Densities in crystals of space group P3m1, calculated values

Below are 8 crystals of space group P3m1. The columns give their densities. These values come from rev-vdW-DF2 calculations in VASP. Unlike the other values, the mean atomic mass is not computed. It comes from the formula alone.

```
crystal      mean atomic mass (u)  density (g/cm³)
W2Mo2Te7Se                  127.6            8.564
TaPt3Se7S                   112.6            8.780
TiMo3Te5Se3                 100.9            7.053
WMo3Te2Se6                  100.1            7.673
InGe2BiSe5                   96.0            6.250
Ga2InB3Sb6                   84.8            6.420
GaGe2SbSe5                   81.3            5.737
Ta2Si4GeC5                   50.6            6.680
```

Crystals with a higher density mostly have a higher mean atomic mass as well. This is a tendency, not a strict rule. An exception: Ta2Si4GeC5 has a density of 6.680 g/cm³, above the 6.250 g/cm³ of InGe2BiSe5. Its mean atomic mass, 50.6 u, is lower than the 96.0 u of InGe2BiSe5. Why is InGe2BiSe5 less dense than Ta2Si4GeC5 despite its heavier atoms? The answer is the volume per atom. It is 25.501 Å³ for InGe2BiSe5 and 12.573 Å³ for Ta2Si4GeC5. Density is the mean atomic mass over this volume. The volume difference is the whole reason. Split the table by whether the crystals contain germanium. The 3 that do have a mean density of 6.222 g/cm³. The rest have 7.698 g/cm³. Calculations of this kind do not show whether all of these crystals can be made. Some exist only on paper.